Listed are 6 crystals of space group P-43m that contain phosphorus with their band gaps, as calculated by PBE+D3(BJ) in Quantum ESPRESSO 7.5. Structures relaxed previously with PBE were used for these calculations. Mean atomic masses were determined from the formulae and are not outputs of the calculations.

| crystal | mean atomic mass (u) | band gap (eV) |
|---|---|---|
| Al3BP4 | 27.0 | 1.05 |
| Al3InP4 | 40.0 | 1.79 |
| AlIn3P4 | 61.9 | 1.06 |
| In4PN3 | 66.5 | 0.00 |
| In4As3P | 89.4 | 0.00 |
| In4Sb3P | 106.9 | 0.00 |

The mean atomic mass and the band gap tend to move in opposite directions, a higher mean atomic mass usually being accompanied by a smaller band gap. An exception is seen for Al3InP4 and Al3BP4: Al3InP4 has the higher mean atomic mass of the two (40.0 u against 27.0 u), yet its band gap is larger (1.79 eV against 1.05 eV). The 3 crystals that contain aluminium have a mean band gap of 1.30 eV, the others one of 0.00 eV.